### Crystals of two elements, calculated shear modulus, Poisson's ratio and transverse speed of sound

The following table contains calculated values of the shear modulus, Poisson's ratio and transverse speed of sound for 12 crystals of two elements. The calculations were carried out in UPET with PET-OMat-S.

| crystal | shear modulus (GPa) | Poisson's ratio | transverse speed of sound (km/s) |
|---|---|---|---|
| NbP (NiAs type) | 103.36 | 0.25 | 4.02 |
| FeAg3 (Pmm2) | 33.20 | 0.35 | 1.87 |
| ZnO (P4_2/mnm) | 34.99 | 0.37 | 2.59 |
| NaNi2 (cubic Laves) | 49.59 | 0.25 | 3.00 |
| HfNi2 (cubic Laves) | 69.87 | 0.32 | 2.42 |
| Hg3As2 (Pn-3m) | 1.99 | 0.48 | 0.48 |
| LaAl (CsCl type) | 29.99 | 0.25 | 2.45 |
| Al3Pt5 (Cmmm) | 79.80 | 0.32 | 2.32 |
| SiGe9 (I-4m2) | 44.20 | 0.20 | 3.03 |
| GeC7 (P-43m) | 287.01 | 0.15 | 7.98 |
| MgTe (wurtzite) | 11.84 | 0.34 | 1.80 |
| NiPd (P-3m1) | 50.70 | 0.37 | 2.22 |

For most entries, a higher shear modulus is accompanied by a higher transverse speed of sound. An exception is found in Al3Pt5 and SiGe9: Al3Pt5 has the higher shear modulus of the two (79.80 GPa against 44.20 GPa), yet its transverse speed of sound is lower than that of SiGe9 (2.32 km/s against 3.03 km/s). GeC7 is found to have the highest shear modulus in the table (287.01 GPa), while Hg3As2 has the lowest (1.99 GPa).